Calculated volume per atom and density of crystals that contain tellurium

I ran optB88-vdW calculations in SIESTA 5.4.2 for 11 crystals that contain tellurium, and the table below gives the volume per atom and density that came out of them.

```
crystal      structure  volume per atom (Å³)  density (g/cm³)
Ni2TeS              Cm                  17.9             6.44
Mn2TeS           P-6m2                  19.8             5.66
TaMoTe2S2         P3m1                  23.3             7.09
Zn2GaCuTe4       I-42m                  28.8             5.59
Sc4Te5Se          R-3m                  29.2             5.10
ZnCdTe2          P-3m1                  30.7             5.86
GaTlTeSe           R3m                  31.7             6.30
Cd4Te2SeS         P3m1                  32.1             5.28
ZnCdTe2          P-4m2                  32.1             5.60
MgCdHg2Te3S         Pm                  32.2             6.14
CdHg3Te3S         Pmm2                  32.7             7.17
```

No crystal in the table has a volume per atom above that of CdHg3Te3S, which is 32.7 Å³, or below that of Ni2TeS, which is 17.9 Å³. The volume per atom and the density do not seem to be connected in any obvious way here. Density is the mean atomic mass divided by the volume per atom. With the mass in u and the volume in Å³, multiplying by 1.6605 gives the density in g/cm³.